Calculations with r2SCAN, run in VASP 6.6.1, supply the band gap on the k-point mesh and maximum atomic spin moment of the 12 crystals of four elements in the table. All calculations start from structures that PBE+U had already relaxed. A gap below 0.1 eV counts as zero. The formula alone determines the mean atomic mass, so this column is not a calculated result.

| crystal | mean atomic mass (u) | gap on the k-point mesh (eV) | max. spin moment of an atom (μB) |
|---|---|---|---|
| Cs3YV2O8 (P-3m1) | 51.25 | 3.5 | 0.00 |
| KZr2NiF11 (P-1) | 32.61 | 3.2 | 1.80 |
| Cr3Co4CuO12 (Im-3) | 32.36 | 0.0 | 2.90 |
| LiMn3Ni2O8 (Imm2) | 29.80 | 0.0 | 4.28 |
| Na2CrCoF7 (C2/m) | 26.35 | 1.6 | 2.90 |
| MgCoAgF6 (P-31c) | 33.90 | 0.3 | 3.18 |
| Cs3MnCo2F9 (P6_3/mmc) | 49.50 | 0.0 | 4.60 |
| Na2LiCrF6 (Fm-3m) | 21.89 | 3.4 | 2.85 |
| Cs2VFeF8 (P2/c) | 43.72 | 0.5 | 4.25 |
| SrCr2Sb2O8 (R-3) | 43.32 | 0.9 | 2.87 |
| Na2VMnF7 (Imma) | 25.90 | 0.6 | 4.59 |
| TaNbMn2O7 (Cmc2_1) | 45.07 | 2.2 | 4.58 |

A larger maximum atomic spin moment usually goes with a smaller band gap on the k-point mesh, although the trend is not strict. One exception involves TaNbMn2O7 and Cr3Co4CuO12. Although TaNbMn2O7 has the larger maximum atomic spin moment, with 4.58 μB against 2.90 μB, its band gap on the k-point mesh of 2.2 eV is larger than that of Cr3Co4CuO12, 0.0 eV. Na2LiCrF6 and SrCr2Sb2O8 have nearly the same maximum atomic spin moment, 2.85 μB and 2.87 μB, but their band gap on the k-point mesh differs clearly: 3.4 eV against 0.9 eV. A mean maximum atomic spin moment of 4.51 μB characterizes the 4 crystals that contain manganese, while the remaining crystals average 2.59 μB. Cs3MnCo2F9 has the largest maximum atomic spin moment in the table, 4.60 μB, and Cs3YV2O8 the smallest, 0.00 μB.